**Crystals of space group P3m1 that contain nitrogen: elastic constant C33 and transverse speed of sound**

The table lists the elastic constant C33 and transverse speed of sound of 12 crystals of space group P3m1 that contain nitrogen, calculated with MACE-MPA-0 in MACE 0.3.16.

| crystal | C33 (GPa) | transverse speed of sound (km/s) |
|---|---|---|
| HgSiAsN | 166 | 1.588 |
| AlInSbN | 122 | 2.006 |
| ScAlAsN | 90 | 2.203 |
| AlIn2P2N | 146 | 2.768 |
| TaAlN2 | 309 | 2.904 |
| MgGeAsN | 138 | 2.935 |
| ZrHfCrN3 | 354 | 3.451 |
| Mg4Si3SnN8 | 237 | 3.633 |
| TaMo7N8 | 776 | 4.080 |
| Ga3AlN4 | 353 | 4.395 |
| AlBPN | 263 | 4.972 |
| Al2BN3 | 529 | 5.423 |

The transverse speed of sound ranges from 1.588 km/s for HgSiAsN to 5.423 km/s for Al2BN3. As a rule, the transverse speed of sound is higher where the elastic constant C33 is higher, with some exceptions. ZrHfCrN3 runs against this: its elastic constant C33 is higher than that of AlBPN (354 GPa against 263 GPa), yet its transverse speed of sound is lower (3.451 km/s against 4.972 km/s). Crystals that contain arsenic, 3 in number, average 2.242 km/s in transverse speed of sound. The remaining ones average 3.737 km/s.